### Crystals of space group R3: volume per atom and density

The table below lists the volume per atom and density of 14 crystals of space group R3, calculated with SevenNet-0 in SevenNet. The mean atomic mass in the table is not a result of the calculations. It follows directly from the formula.

```
crystal     volume per atom (Å³)  mean atomic mass (u)  density (g/cm³)
Li7ZrO6                   10.147                  16.8            2.756
MgTi2ZnO6                 10.617                  28.1            4.402
TaWMoN3                   10.676                  83.8           13.033
Ni3TeO6                   10.744                  40.0            6.177
ScGa2InO6                 11.272                  39.5            5.822
ScAlIn2O6                 11.627                  39.8            5.678
Sc2GaInO6                 11.779                  37.0            5.222
ZrTiZn2O6                 11.834                  36.6            5.134
TiCd2GeO6                 12.079                  44.1            6.067
LiInSn2O6                 12.427                  45.5            6.082
LuScAlInO6                12.835                  45.8            5.922
In3AsO6                   13.325                  51.5            6.423
Ca2MgZn3O6                14.040                  33.0            3.909
Y2ScBiO6                  14.698                  52.8            5.962
```

On the whole, the density tends to be higher where the mean atomic mass is higher. LuScAlInO6 and Ni3TeO6 go against this. The mean atomic mass of LuScAlInO6 is higher (45.8 u against 40.0 u), but its density is lower than that of Ni3TeO6 (5.922 g/cm³ against 6.177 g/cm³).

The volume per atom explains why LuScAlInO6 comes out less dense than Ni3TeO6 despite its heavier atoms. Each atom in LuScAlInO6 has 12.835 Å³, while in Ni3TeO6 it has 10.744 Å³. The same happens with Y2ScBiO6 and LiInSn2O6. Although Y2ScBiO6 has a higher mean atomic mass than LiInSn2O6 (52.8 u versus 45.5 u), it has a density of 5.962 g/cm³, which is lower than the 6.082 g/cm³ found for LiInSn2O6.